# Calculated formation energy, band gap and volume per atom of crystals that contain tantalum

Listed below are 9 crystals that contain tantalum together with their formation energy, band gap and volume per atom, as calculated with r2SCAN+D3(BJ)-ATM using the unnamed code.

```
crystal            formation energy (eV/atom)  band gap (eV)  volume per atom (Å³)
SrTa2O6 (P-31m)                         -3.28            4.9                  14.3
YScTa2O8 (P2)                           -3.53            4.7                  12.1
KLiTaNbO6 (R3)                          -2.83            3.3                  12.4
Ba2TaBiO6 (Fm-3m)                       -2.79            3.0                  15.8
K2TaNbO6 (Fm-3m)                        -2.88            2.3                  12.7
TaMoS4 (P-6m2)                          -1.15            0.0                  18.9
TaSnS4 (P2/m)                           -0.88            0.0                  22.2
TaW2CN2 (Cm)                            -0.65            0.0                  10.4
TaMo2N3 (P-6m2)                         -0.72            0.0                  10.2
```

No clear trend connects the volume per atom with the formation energy among these crystals. Of all entries, TaSnS4 shows the largest volume per atom and TaMo2N3 the smallest, with values of 22.2 Å³ and 10.2 Å³.